Calculations with r2SCAN in VASP gave the density and lattice parameter a for 10 crystals of space group P6_3/mcm that contain silicon, which are tabulated below. Values of the mean atomic mass were taken from the formula of each crystal rather than from the calculations.

<table>
<tr><th>crystal</th><th>density (g/cm³)</th><th>a (Å)</th><th>mean atomic mass (u)</th></tr>
<tr><td>Ti5Si3</td><td>4.4</td><td>7.448</td><td>40</td></tr>
<tr><td>Ti3V2Si3</td><td>4.8</td><td>7.314</td><td>41</td></tr>
<tr><td>Mn5Si3</td><td>6.8</td><td>6.681</td><td>45</td></tr>
<tr><td>Zr3Ti2Si3</td><td>5.4</td><td>7.795</td><td>57</td></tr>
<tr><td>Ti2Nb3Si3</td><td>6.1</td><td>7.510</td><td>57</td></tr>
<tr><td>Nb5Si3</td><td>7.0</td><td>7.552</td><td>69</td></tr>
<tr><td>Ti3W2Si3</td><td>8.2</td><td>7.390</td><td>74</td></tr>
<tr><td>Hf3Ti2Si3</td><td>8.8</td><td>7.708</td><td>89</td></tr>
<tr><td>Zr3Ta2Si3</td><td>8.4</td><td>7.822</td><td>90</td></tr>
<tr><td>Hf5Si3</td><td>11.1</td><td>7.851</td><td>122</td></tr>
</table>

Among these crystals, the lattice parameter a was largest for Hf5Si3, with 7.851 Å, and smallest for Mn5Si3, with 6.681 Å. A higher mean atomic mass was, as a rule, accompanied by a larger lattice parameter a.

Against this tendency, the mean atomic mass of Ti3W2Si3 (74 u) exceeded that of Zr3Ti2Si3 (57 u), while the lattice parameter a of Ti3W2Si3, at 7.390 Å, was smaller than that of Zr3Ti2Si3, at 7.795 Å. The trend was likewise not followed by Mn5Si3 relative to Ti5Si3. The mean atomic mass was 45 u for Mn5Si3 and 40 u for Ti5Si3, while the lattice parameter a was 6.681 Å for Mn5Si3 and 7.448 Å for Ti5Si3, so a higher mean atomic mass was paired with a lattice parameter a that was smaller.